## Films that contain nitrogen: density of states near the Fermi level and work function

Using SIESTA and LDA, the density of states near the Fermi level and work function were calculated for 10 films that contain nitrogen, as listed in the table below. All calculations start from structures that had already been relaxed with PBE.

<table>
<tr><th>crystal</th><th>crystal structure</th><th>film</th><th>DOS within 0.2 eV of the Fermi level (states/eV per atom)</th><th>work function (eV)</th></tr>
<tr><td>ZrN(001)</td><td>rock salt</td><td>9.2 Å</td><td>0.42</td><td>2.35</td></tr>
<tr><td>Zr2HfCN2(010)</td><td>Imm2</td><td>6.9 Å</td><td>0.30</td><td>2.83</td></tr>
<tr><td>TiN(110)</td><td>rock salt</td><td>10.5 Å</td><td>0.47</td><td>3.19</td></tr>
<tr><td>Ti4CN3(110)</td><td>P4/mmm</td><td>4.3 Å</td><td>0.47</td><td>3.20</td></tr>
<tr><td>Ti6CN5(001)</td><td>Cmmm</td><td>12.8 Å</td><td>0.37</td><td>3.22</td></tr>
<tr><td>ZrTi2N3(001)</td><td>Immm</td><td>4.6 Å</td><td>0.54</td><td>3.58</td></tr>
<tr><td>Ti2CrN3(110)</td><td>I4/mmm</td><td>8.4 Å</td><td>0.31</td><td>3.64</td></tr>
<tr><td>NbN(11-20)</td><td>WC type</td><td>8.9 Å</td><td>0.56</td><td>3.93</td></tr>
<tr><td>TiNb2CN2(10-10)</td><td>P-3m1</td><td>8.1 Å</td><td>0.53</td><td>3.94</td></tr>
<tr><td>TaWN2(11-20)</td><td>P-6m2</td><td>4.4 Å</td><td>0.81</td><td>4.07</td></tr>
</table>

Looking at the density of states near the Fermi level, Zr2HfCN2(010) is at the low end of the table with 0.30 states/eV per atom and TaWN2(11-20) at the high end with 0.81 states/eV per atom. As a rule, the density of states near the Fermi level and the work function go up together here, though not in every case. TiN(110) does not fit this tendency. Its density of states near the Fermi level is higher than that of Ti2CrN3(110) (0.47 states/eV per atom against 0.31 states/eV per atom), yet its work function is smaller (3.19 eV against 3.64 eV).